Results for crystals of space group R3: band gaps

Below are the band gaps of 17 crystals of space group R3. They were calculated, not measured. The method was PBE0, and the program was VASP 6.6.1. The calculations used structures relaxed earlier with PBE. Mean atomic masses come from the formulas alone. No calculation was needed for them.

| crystal | mean atomic mass (u) | band gap (eV) |
|---|---|---|
| Na3TaH6O7 | 22 | 6.65 |
| ScAl5N6 | 22 | 5.86 |
| ScAl3O6 | 22 | 7.84 |
| Al5GaN6 | 24 | 5.67 |
| Al3InO6 | 29 | 5.97 |
| Sc3GaO6 | 30 | 6.82 |
| YSc2AlO6 | 30 | 6.95 |
| Sc2AlInO6 | 33 | 5.94 |
| ScGa3O6 | 35 | 5.45 |
| LaSc2AlO6 | 35 | 6.57 |
| Li2TaNbO6 | 38 | 5.69 |
| Li2NbBiO6 | 41 | 3.46 |
| ScGaIn2O6 | 44 | 4.51 |
| ScIn3O6 | 49 | 4.23 |
| TaNbAg2O6 | 59 | 4.12 |
| GaIn2BiO6 | 60 | 3.87 |
| LuFeBi2O6 | 74 | 4.00 |

Crystals with a higher mean atomic mass mostly have a smaller band gap. Compare LaSc2AlO6 with Al5GaN6. LaSc2AlO6 has the higher mean atomic mass of the two, 35 u against 24 u. Its band gap is still larger, 6.57 eV against 5.67 eV. This pair is an exception.